## Calculated mean nearest-neighbour distance, surface energy and work function of films that contain sulfur

We calculated the mean nearest-neighbour distance, surface energy and work function of 8 films that contain sulfur. The calculations used PBEsol and were run in the unnamed plane-wave code.

| crystal | crystal structure | film | mean nearest-neighbour distance (Å) | surface energy (J/m²) | work function (eV) |
|---|---|---|---|---|---|
| Sn4S5(001) | I4/m | 11.1 Å | 2.6334 | 0.250 | 4.62 |
| Zr2S(11-20) | CdI2 type | 14.1 Å | 2.5038 | 1.811 | 3.40 |
| NbS(10-10) | NiAs type | 14.1 Å | 2.4474 | 1.103 | 4.27 |
| PdSnS(010) | Pca2_1 | 6.1 Å | 2.3974 | 1.028 | 3.94 |
| NaCrS2(11-20) | R-3m | 3.5 Å | 2.3885 | 0.608 | 3.85 |
| Zr2CS(11-20) | P6_3/mmc | 8.5 Å | 2.3174 | 2.477 | 3.25 |
| PdSeS(010) | Pca2_1 | 17.6 Å | 2.2691 | 0.579 | 4.40 |
| NiS(11-20) | R3m | 18.8 Å | 2.1965 | 0.813 | 5.26 |

In general, a larger work function goes with a lower surface energy. NbS(10-10) and NaCrS2(11-20) go against this. NbS(10-10) has a larger work function (4.27 eV against 3.85 eV), yet its surface energy is higher (1.103 J/m² against 0.608 J/m²). The largest work function belongs to NiS(11-20), at 5.26 eV. The smallest belongs to Zr2CS(11-20), at 3.25 eV.